This table gives 15 crystals that contain sodium with their minimum direct gap, static permittivity, density and maximum zone-centre phonon frequency without LO shift, calculated in VASP with PBEsol.

| crystal | structure | minimum direct gap (eV) | static relative permittivity | density (g/cm³) | max. phonon at Γ, no LO shift (cm⁻¹) |
|---|---|---|---|---|---|
| KNaTe | Pnma | 1.98 | 8.85 | 3.16 | 172 |
| KNaSe | Pnma | 2.05 | 8.69 | 2.83 | 194 |
| Na3CaBiSe4 | P-43m | 1.95 | 11.30 | 3.73 | 255 |
| KNaF2 | R-3m | 6.06 | 5.97 | 2.70 | 282 |
| Na3AgS2 | Ibam | 2.54 | 7.04 | 2.93 | 320 |
| Na2SnAs2S6 | P-3 | 1.49 | 15.08 | 3.43 | 375 |
| Na3AsS4 | P-43m | 2.77 | 3.21 | 1.42 | 412 |
| Na3TaS4 | P-43m | 3.38 | 3.15 | 1.93 | 428 |
| Ba2NaIO6 | Fm-3m | 2.45 | 14.41 | 6.03 | 713 |
| CsNaTa2O6 | Amm2 | 2.52 | 256.23 | 7.78 | 840 |
| NaLiZrMoO6 | R3 | 2.44 | 39.69 | 4.47 | 875 |
| NaTaO3 | P4/mbm | 2.64 | 318.88 | 7.01 | 909 |
| NaBO2 | I-42d | 6.33 | 8.24 | 3.21 | 960 |
| NaPN2 | I-42d | 4.78 | 9.76 | 3.15 | 1085 |
| NaN3 | R-3m | 4.42 | 4.94 | 1.85 | 2251 |

Static permittivity is highest for NaTaO3 (318.88) and lowest for Na3TaS4 (3.15). Crystals with a higher static permittivity mostly have a higher density, with some exceptions. One exception: the static permittivity of NaPN2 is higher than that of NaBO2, 9.76 against 8.24, yet its density, 3.15 g/cm³, is lower than 3.21 g/cm³.